## Maximum atomic spin moment and band gap on the k-point mesh of crystals of space group Pbam

For 16 crystals of space group Pbam, the maximum atomic spin moment and band gap on the k-point mesh listed here come from calculations with PBE+U, carried out in VASP. A gap below 0.1 eV counts as zero.

```
crystal       max. spin moment of an atom (μB)  gap on the k-point mesh (eV)
GdReB4                                    6.86                          0.00
V2In2Bi2O9                                1.88                          1.14
Y2Ni2O5                                   1.74                          2.79
In2Fe4O9                                  4.28                          1.31
Na2NiF4                                   1.84                          5.21
V2Al4O9                                   1.91                          2.06
Y2Fe2O5                                   3.69                          2.04
Gd5Al2Ni2                                 7.02                          0.00
GdRuB4                                    6.86                          0.00
Gd4Pt7Si2                                 6.90                          0.00
Y2Al2Co2O9                                2.92                          1.60
Gd5In4Co2                                 7.06                          0.00
GdWC4                                     6.98                          0.00
Eu2Sc2Pt7Si2                              6.68                          0.00
K2FeNiF6                                  3.76                          3.61
Mn2Ga2Sb2O9                               3.84                          1.45
```

In most cases, the crystals with the larger band gap on the k-point mesh turn out to be the ones with the smaller maximum atomic spin moment. K2FeNiF6 and V2In2Bi2O9 go against the tendency: K2FeNiF6 has the larger band gap on the k-point mesh of the two (3.61 eV against 1.14 eV), while its maximum atomic spin moment is larger (3.76 μB against 1.88 μB). Taken as a group, the 6 crystals that contain gadolinium reach an average band gap on the k-point mesh of 0.00 eV, whereas the rest average 2.12 eV.